### Calculated net spin moment per atom, mean nearest-neighbour distance, work function and density of states near the Fermi level of films with (001) faces

Each row of the table is one of 6 films with (001) faces. The net spin moment per atom, mean nearest-neighbour distance, work function and density of states near the Fermi level are given for each. The calculations used PBEsol and were run in Quantum ESPRESSO.

```
crystal        crystal structure                     film  net moment per atom (μB)  mean nearest-neighbour distance (Å)  work function (eV)  DOS within 0.2 eV of the Fermi level (states/eV per atom)
V(001)                       bcc                    5.9 Å                      0.36                                 2.49               3.824                                                      1.601
CoNi(001)                   Pmmn                    4.3 Å                      1.33                                 2.30               4.294                                                      1.575
Co2NiCu2(001)               Immm                   12.4 Å                      0.79                                 2.41               4.355                                                      1.246
Co(001)                        –  10 Å, Co at the surface                      1.71                                 2.42               4.785                                                      1.131
Ti4CuSi3(001)                  –  10 Å, Cu at the surface                      0.15                                 2.44               3.948                                                      0.896
YCrO4(001)                I4_1/a                   11.1 Å                      0.17                                 1.80               4.844                                                      0.429
```

A rough rule holds in this set. A larger work function tends to come with a lower density of states near the Fermi level. Treat it as a tendency only. The trend does not hold for every pair. Compare Co2NiCu2(001) with Ti4CuSi3(001). The work function of Co2NiCu2(001) is 4.355 eV, that of Ti4CuSi3(001) is 3.948 eV. But the density of states near the Fermi level of Co2NiCu2(001) is higher, at 1.246 states/eV per atom against 0.896 states/eV per atom. For V(001) the density of states near the Fermi level is 1.601 states/eV per atom. No crystal in the table goes above that. For YCrO4(001) it is 0.429 states/eV per atom, and none goes below.